**Calculated substitution energy and maximum gap near the Fermi level, aluminium-doped crystals**

I computed substitution energy and maximum gap near the Fermi level for 10 aluminium-doped crystals with r2SCAN, using the unnamed code. The results are in the table.

```
crystal,crystal structure,defect,substitution energy (eV),max. gap near the Fermi level (eV)
Si3Ge3N8,Imm2,"Al-doped, cell of 28 atoms",-0.89,2.7
GaInO3,P6_3/mmc,"Al-doped, cell of 40 atoms",-2.82,2.3
Mg3Zn5O8,Cm,"Al-doped, cell of 32 atoms",-2.39,2.1
SiTe2,–,"Al-doped, sheet, cell of 24 atoms",-0.44,1.6
Ga2Te5,I4/m,"Al-doped, cell of 56 atoms",-0.35,1.3
MgPbTeSe,R3m,"Al-doped, cell of 28 atoms",1.17,0.7
Pb2SeS,P4/mmm,"Al-doped, cell of 32 atoms",0.44,0.7
SiGe3,R3m,"Al-doped, cell of 64 atoms",0.26,0.5
Si5Ge3,R3m,"Al-doped, cell of 32 atoms",0.76,0.5
Cd3Hg3Te4Se2,Cm,"Al-doped, cell of 24 atoms",-0.21,0.3
```

A larger maximum gap near the Fermi level tends to go with a lower substitution energy, though not in every case. Compare Al-doped MgPbTeSe and Al-doped Cd3Hg3Te4Se2. The maximum gap near the Fermi level of Al-doped MgPbTeSe is larger (0.7 eV against 0.3 eV), but its substitution energy, 1.17 eV, is higher than that of Al-doped Cd3Hg3Te4Se2, −0.21 eV. Averaged over the 3 crystals that contain selenium, the substitution energy is 0.47 eV. For the others it is −0.84 eV. The substitution energy ranges from −2.82 eV for Al-doped GaInO3 to 1.17 eV for Al-doped MgPbTeSe.

The energies assume neutral defects. Atoms added or removed come from or go to the pure elements.